Unnamed-code calculations with HSE06 provided the lattice parameter a and band gap of the 10 crystals of space group I-42d that contain sulfur in the table.

```
crystal	a (Å)	band gap (eV)
LiBS2	5.34	3.36
AlCuS2	5.34	3.15
AgBS2	5.49	3.01
LiGaS2	5.57	4.20
AlAuS2	5.62	1.90
LiInS2	5.70	3.30
AlAgS2	5.74	3.14
AgGaS2	5.77	2.23
CuBiS2	5.79	1.10
InAgS2	5.91	1.52
```

The lattice parameter a tends to fall as the band gap rises across the table. Contrary to this tendency, the lattice parameter a of LiInS2 (5.70 Å) is larger than that of AgBS2 (5.49 Å), even though the band gap of LiInS2 (3.30 eV) is larger than that of AgBS2 (3.01 eV). The lattice parameter a neither rises nor falls throughout the series AlCuS2 5.34 Å, AlAgS2 5.74 Å, AlAuS2 5.62 Å, where a single element moves down its group. The mean lattice parameter a is 5.73 Å for the 4 crystals that contain silver and 5.56 Å for the rest.